This table gives calculated mean nearest-neighbour distance and work function for 10 films with (110) faces. The method is PBEsol, and the calculations were done in VASP.

| crystal | crystal structure | film | mean nearest-neighbour distance (Å) | work function (eV) |
|---|---|---|---|---|
| Ac3Pb2(110) | – | 10 Å, Pb at the surface | 3.408 | 4.23 |
| Sn(110) | – | 12 Å, Sn at the surface | 2.999 | 4.42 |
| ThS(110) | rock salt | 6.0 Å | 2.769 | 3.13 |
| W(110) | – | 11 Å, W at the surface | 2.681 | 4.84 |
| FePt(110) | P4/mmm | 9.5 Å | 2.612 | 4.99 |
| Li2GaPTe(110) | – | 10 Å, Li at the surface | 2.511 | 4.59 |
| Zn3Ni2Cu(110) | P4/mmm | 5.7 Å | 2.446 | 4.61 |
| AlCoNiSi(110) | – | 8 Å, Si at the surface | 2.391 | 5.06 |
| Al3Ga5In2N10(110) | – | 10 Å, In at the surface | 2.042 | 3.25 |
| SrLi4N2(110) | I4_1/amd | 6.7 Å | 1.980 | 3.09 |

AlCoNiSi(110) has the largest work function in the table, 5.06 eV. The smallest work function belongs to SrLi4N2(110), at 3.09 eV. No clear trend links the work functions to the mean nearest-neighbour distances in these data.